Computed values of maximum shift of a host atom, defect formation energy and outward shift of the neighbours for point defects in crystals that contain arsenic

The following table contains the maximum shift of a host atom, defect formation energy and outward shift of the neighbours of 15 point defects in crystals that contain arsenic. All values are calculated, using MACE-MPA-0 in MACE.

| crystal | crystal structure | defect | max. shift of a host atom (Å) | defect formation energy (eV) | mean outward shift of neighbours (Å) |
|---|---|---|---|---|---|
| Al3SbAsP | P3m1 | As-on-P antisite, cell of 24 atoms | 0.1 | 0.1 | 0.06 |
| Nb6AsP5 | C2 | P vacancy (site 2 of 3), cell of 35 atoms | 0.0 | 3.4 | 0.03 |
| TaAs2 | C2/m | As vacancy (6-fold site), −0.8% biaxial strain in the (010) plane, cell of 35 atoms | 0.1 | 2.0 | −0.03 |
| SrCo2As2 | I4/mmm | As vacancy, cell of 24 atoms | 0.1 | 2.9 | −0.06 |
| Al2In3Sb2As3 | R3m | Al vacancy (next to 3 As and 1 Sb), cell of 29 atoms | 0.4 | 2.0 | −0.06 |
| AlGaAsN | R3m | N vacancy, cell of 27 atoms | 1.2 | 2.9 | −0.10 |
| GaInAs2 | R3m | Ga-on-In antisite, cell of 28 atoms | 0.1 | −0.3 | −0.13 |
| AlAs | wurtzite | Al vacancy, cell of 71 atoms | 0.2 | 3.5 | −0.19 |
| AlInSbAs | P222_1 | Al vacancy, cell of 31 atoms | 0.3 | 1.7 | −0.20 |
| Al3In3Sb5As | Pmm2 | Sb vacancy (site 1 of 5), cell of 23 atoms | 0.8 | 2.2 | −0.29 |
| GaAlAs2 | Cm | As vacancy (site 2 of 6), cell of 35 atoms | 0.6 | 3.3 | −0.34 |
| AlGa2As3 | P3m1 | As vacancy (next to 4 Ga), cell of 23 atoms | 0.6 | 2.8 | −0.37 |
| Ga2SbAs | P3m1 | Sb vacancy (site 1 of 3), cell of 35 atoms | 1.1 | 2.1 | −0.44 |
| Al2SbAs | P3m1 | As vacancy, cell of 35 atoms | 1.6 | 3.2 | −0.48 |
| Ga2BiAs | P-4m2 | As vacancy, cell of 31 atoms | 0.7 | 1.7 | −0.60 |

Within this set, the maximum shift of a host atom shows no evident dependence on the defect formation energy. The defect formation energy ranges from −0.3 eV for the Ga-on-In antisite in GaInAs2 to 3.5 eV for the Al vacancy in AlAs. For the 4 entries that contain indium, the defect formation energy averages 1.4 eV. The remaining entries average 2.5 eV. Only neutral defects are considered, and the pure elements serve as the reservoir for the atoms exchanged.